### The density of states near the Fermi level and Fermi velocity of crystals of three elements

The following table contains the density of states near the Fermi level and Fermi velocity of 8 crystals of three elements. None of the values are measured. They were obtained from calculations with PBE in CP2K. The atomic positions and cell shapes were optimized in advance with another method, PBEsol. While the other quantities were calculated, the mean atomic mass is obtained simply from the formula.

<table>
<tr><th>crystal</th><th>structure</th><th>DOS within 0.2 eV of the Fermi level (states/eV per atom)</th><th>mean atomic mass (u)</th><th>mean Fermi velocity (×10⁵ m/s)</th></tr>
<tr><td>RuSnAs2</td><td>R3m</td><td>0.593</td><td>92.4</td><td>4.791</td></tr>
<tr><td>TiVCd</td><td>I4mm</td><td>1.017</td><td>70.4</td><td>2.500</td></tr>
<tr><td>ZnRuAs2</td><td>R3m</td><td>0.735</td><td>79.1</td><td>3.751</td></tr>
<tr><td>TiZn2Pd</td><td>P4/mmm</td><td>0.792</td><td>71.3</td><td>3.442</td></tr>
<tr><td>Hf2VRh</td><td>P4/mmm</td><td>1.056</td><td>127.7</td><td>3.200</td></tr>
<tr><td>ScTaGa2</td><td>Pmm2</td><td>0.701</td><td>91.3</td><td>3.093</td></tr>
<tr><td>Ta2AlC</td><td>R-3m</td><td>0.649</td><td>100.2</td><td>4.126</td></tr>
<tr><td>TaWMo2</td><td>Heusler</td><td>0.453</td><td>139.2</td><td>7.354</td></tr>
</table>

As a rule, though not without exceptions, the crystals whose Fermi velocity is higher are those whose density of states near the Fermi level is lower. The comparison of TiZn2Pd with ScTaGa2 runs against this pattern. Although TiZn2Pd has a higher Fermi velocity (3.442 ×10⁵ m/s versus 3.093 ×10⁵ m/s), its density of states near the Fermi level of 0.792 states/eV per atom is higher than that of ScTaGa2 (0.701 states/eV per atom). The values of density of states near the Fermi level span the interval between TaWMo2, at 0.453 states/eV per atom, and Hf2VRh, at 1.056 states/eV per atom. If the table is divided into the 3 crystals that contain tantalum and the others, the mean density of states near the Fermi level of the two groups is 0.601 states/eV per atom and 0.839 states/eV per atom respectively.